# Defect formation energy and density of states near the Fermi level across a set of point defects in crystals that contain sulfur

GPAW 26.7.0 was used with PBE+D3(BJ) to calculate defect formation energy and density of states near the Fermi level. The calculations cover 14 point defects in crystals that contain sulfur. The table below gives the results.

| crystal | crystal structure | defect | defect formation energy (eV) | DOS within 0.4 eV of the Fermi level (states/eV per atom) |
|---|---|---|---|---|
| VWS4 | Amm2 | S-on-W antisite, −3% biaxial strain in the (10-10) plane, cell of 24 atoms | 5.8 | 0.5 |
| VW2MoS8 | Pmm2 | S-on-W antisite (site 1 of 2), cell of 24 atoms | 5.7 | 0.4 |
| NbWS4 | Pmmn | W vacancy, cell of 23 atoms | 5.4 | 0.5 |
| TaNbMo2S8 | P-6m2 | S-on-Mo antisite, cell of 36 atoms | 5.3 | 0.4 |
| TaWSe2S2 | P-6m2 | S-on-W antisite, cell of 24 atoms | 4.8 | 0.5 |
| LiTi3S6 | P-3m1 | Li-on-S antisite (site 3 of 3), cell of 40 atoms | 3.9 | 0.4 |
| TaW3Se4S4 | P3m1 | S vacancy (site 3 of 4), cell of 35 atoms | 3.8 | 0.2 |
| TiS2 | CdI2 type | Ti vacancy, +1.5% biaxial strain in the (0001) plane, cell of 26 atoms | 3.2 | 0.4 |
| NbMoS4 | P-6m2 | S vacancy (next to 3 Nb), +3% biaxial strain in the (0001) plane, cell of 23 atoms | 2.8 | 0.2 |
| ReMo3Te4S4 | Pm | Te vacancy (site 2 of 4), cell of 23 atoms | 2.0 | 0.2 |
| Hf2TeSe2S | P3m1 | Te-on-S antisite, +1.2% biaxial strain in the (0001) plane, cell of 24 atoms | 1.4 | 0.2 |
| NbWMo2S8 | P3m1 | W-on-Mo antisite (site 1 of 2), cell of 36 atoms | 0.1 | 0.2 |
| PtSnSe3S | P3m1 | Sn-on-Pt antisite, cell of 24 atoms | -0.1 | 0.2 |
| NbW2MoS8 | P3m1 | Nb-on-W antisite (site 2 of 2), cell of 36 atoms | -0.7 | 0.3 |

In this table, a higher density of states near the Fermi level tends to go with a higher defect formation energy. The tendency has exceptions. The Nb-on-W antisite in NbW2MoS8 and the S vacancy in TaW3Se4S4 are an example of an exception. Although the density of states near the Fermi level of the Nb-on-W antisite in NbW2MoS8 is higher, at 0.3 states/eV per atom against 0.2 states/eV per atom, its defect formation energy is lower, at -0.7 eV against 3.8 eV.

The comparison of the S-on-W antisite in TaWSe2S2 with the S-on-W antisite in VW2MoS8 gives another exception. The S-on-W antisite in TaWSe2S2 reaches the higher density of states near the Fermi level of the two, with 0.5 states/eV per atom for the S-on-W antisite in TaWSe2S2 and 0.4 states/eV per atom for the S-on-W antisite in VW2MoS8. For defect formation energy, the value of the S-on-W antisite in TaWSe2S2 is lower, with 4.8 eV for the S-on-W antisite in TaWSe2S2 and 5.7 eV for the S-on-W antisite in VW2MoS8. The defect formation energy is highest for the S-on-W antisite in VWS4 (5.8 eV) and lowest for the Nb-on-W antisite in NbW2MoS8 (-0.7 eV). Defect energies are given for atoms exchanged with the pure elements. The defects carry no charge.